**Table of effective hole mass and maximum zone-centre phonon frequency without LO shift for crystals that contain silicon**

The following table gathers 9 crystals that contain silicon, together with their effective hole mass and maximum zone-centre phonon frequency without LO shift as calculated at the r2SCAN level in VASP.

```
crystal,structure,hole mass (mₑ),"max. phonon at Γ, no LO shift (cm⁻¹)"
SiGe,zinc blende,0.159,413.22
Sr3Si2Sb4,C2/c,0.323,433.71
Si3Ge,P3m1,0.214,497.72
SnSiO4,Cmmm,1.371,859.24
HfSi3C4,Amm2,1.430,867.95
V2Si2O7,Fd-3m,2.868,926.95
Mg2SiO4,P-3m1,3.386,986.02
Si2CO6,C2,2.784,1194.64
CaGaSiH,P3m1,0.392,1222.89
```

There is a general tendency in the table for the effective hole mass to increase as the maximum zone-centre phonon frequency without LO shift increases. You can see an exception in CaGaSiH and V2Si2O7: CaGaSiH has the higher maximum zone-centre phonon frequency without LO shift of the two, 1222.89 cm⁻¹ compared with 926.95 cm⁻¹, and still its effective hole mass (0.392 mₑ) is smaller than that of V2Si2O7 (2.868 mₑ).